Calculated density, Fermi velocity, volume per atom and density of states near the Fermi level of crystals of space group P4/mmm

Calculations with PBEsol in Quantum ESPRESSO 7.5 gave the density, Fermi velocity, volume per atom and density of states near the Fermi level shown here. The table contains 6 crystals of space group P4/mmm.

| crystal | density (g/cm³) | mean Fermi velocity (×10⁵ m/s) | volume per atom (Å³) | DOS within 0.2 eV of the Fermi level (states/eV per atom) |
|---|---|---|---|---|
| HfVGe2 | 8.88 | 2.507 | 17.5 | 0.825 |
| NbCo2Ir | 13.24 | 3.308 | 12.6 | 0.783 |
| La2ZnAu | 8.83 | 3.504 | 25.4 | 0.911 |
| VZn2Au | 11.00 | 4.063 | 14.3 | 0.598 |
| ZnCdTe2 | 7.18 | 5.478 | 25.0 | 0.486 |
| Al2Ru | 5.19 | 8.398 | 16.5 | 0.357 |

Al2Ru has the highest Fermi velocity, with 8.398 ×10⁵ m/s. HfVGe2 has the lowest, with 2.507 ×10⁵ m/s. Crystals with a higher density of states near the Fermi level mostly have a lower Fermi velocity. This is a tendency, and exceptions occur. La2ZnAu and HfVGe2 go against this tendency. La2ZnAu has the higher density of states near the Fermi level of the two (0.911 states/eV per atom against 0.825 states/eV per atom). Yet its Fermi velocity is higher (3.504 ×10⁵ m/s against 2.507 ×10⁵ m/s).